Crystals of three elements: calculated bulk modulus, elastic constant C44 and effective electron mass

The bulk modulus, elastic constant C44 and effective electron mass shown here for 16 crystals of three elements were not measured but calculated, with PBEsol as implemented in VASP 6.6.1.

| crystal | structure | bulk modulus (GPa) | C44 (GPa) | electron mass (mₑ) |
|---|---|---|---|---|
| Ga4InN5 | I-4 | 175.34 | 133.58 | 0.12 |
| Hf5GeN8 | F-43m | 227.71 | 117.73 | 0.60 |
| Ca2MgO3 | P-3m1 | 125.94 | 86.24 | 0.66 |
| NbCuO3 | R-3c | 229.13 | 55.69 | 0.51 |
| VAlC2 | R3m | 173.43 | 52.61 | 0.68 |
| TaRuBi | half-Heusler | 174.42 | 51.49 | 0.20 |
| LiAlC | P6_3/mmc | 73.89 | 49.35 | 0.32 |
| VCoSn | half-Heusler | 165.65 | 46.78 | 0.40 |
| LiMgP | half-Heusler | 56.22 | 43.48 | 0.31 |
| ZnCd3S4 | P-4m2 | 65.41 | 28.71 | 0.13 |
| MgCd3S4 | P-4m2 | 60.56 | 26.21 | 0.16 |
| Ca2AsCl | R-3m | 35.68 | 19.33 | 0.44 |
| GaPO4 | I-4 | 23.65 | 17.80 | 0.56 |
| InAsO3 | R3m | 83.00 | 15.78 | 0.45 |
| Na3AsS3 | R3c | 24.45 | 15.04 | 1.05 |
| CsKBr2 | P-3m1 | 13.46 | 9.21 | 0.37 |

Of the crystals in the table, NbCuO3 had the highest bulk modulus, at 229.13 GPa, and CsKBr2 the lowest, at 13.46 GPa. In most cases, a higher bulk modulus was accompanied by a higher elastic constant C44. An exception to this tendency was InAsO3: its bulk modulus was higher than that of LiMgP (83.00 GPa against 56.22 GPa), yet its elastic constant C44 was lower (15.78 GPa against 43.48 GPa). Averaged over the 3 crystals that contain arsenic, the bulk modulus was 47.71 GPa, compared with 120.37 GPa for the remaining crystals.